# Calculated band gaps of crystals that contain oxygen

The table below lists the band gaps of 10 crystals that contain oxygen, calculated with rSCAN in VASP. The crystal structures had been relaxed with PBEsol before these calculations. Note that the mean atomic mass column comes from the chemical formula, not from the calculations.

| crystal | structure | mean atomic mass (u) | band gap (eV) |
|---|---|---|---|
| Ba3Y2O6 | I4/mmm | 62.35 | 2.96 |
| GaBSO2 | Ima2 | 28.92 | 2.06 |
| La2CuO4 | I4/mmm | 57.91 | 0.00 |
| ZrHfO4 | Pc | 55.62 | 4.30 |
| AlGaCu2O4 | P-3m1 | 35.97 | 1.73 |
| KLaSnBiO6 | F-43m | 60.17 | 0.00 |
| HfCrNO | R3m | 65.12 | 0.00 |
| CdPbO2 | P2_1/m | 87.90 | 1.31 |
| Li2NbAgO4 | P-6m2 | 34.83 | 0.00 |
| Sr2HfSnO6 | P4/mcc | 56.84 | 4.25 |

A mean band gap of 2.85 eV is found for the 3 crystals that contain hafnium, compared with 1.15 eV for the remainder. I see no clear relation between the band gap and the mean atomic mass in this table.